The rows hold 9 crystals that contain silicon. Their maximum atomic spin moment and density of states near the Fermi level are calculated values, obtained with LDA in FLEUR. Before these calculations, each structure was relaxed with PBEsol. Unlike the other values, mean atomic mass is taken directly from the formula.

```
crystal	structure	max. spin moment of an atom (μB)	mean atomic mass (u)	DOS within 0.2 eV of the Fermi level (states/eV per atom)
MnRh2Si	Heusler	3.42	72	0.552
Ti3Co3SiGe2	P-62m	0.00	55	0.853
Mn2CdSi	P4/mmm	2.10	63	0.648
GdScSi4	I-4m2	6.84	52	0.446
Co3W3SiGe2	P-62m	0.00	100	1.353
V6NiSi	Pm-3	0.00	49	1.773
Fe2NiSi	F-43m	2.32	50	1.121
Co2Ni2SiGe	P3m1	0.00	56	0.749
MnSi	zinc blende	2.29	42	0.750
```

The density of states near the Fermi level ranges from 0.446 states/eV per atom for GdScSi4 to 1.773 states/eV per atom for V6NiSi. Crystals with a higher density of states near the Fermi level tend to have a smaller maximum atomic spin moment. One exception is Fe2NiSi. Its density of states near the Fermi level is higher than that of Co2Ni2SiGe, 1.121 states/eV per atom against 0.749 states/eV per atom. Yet its maximum atomic spin moment is larger, 2.32 μB against 0.00 μB. Averaged over the 3 crystals that contain nickel, the density of states near the Fermi level is 1.214 states/eV per atom. Over all other crystals it is 0.767 states/eV per atom.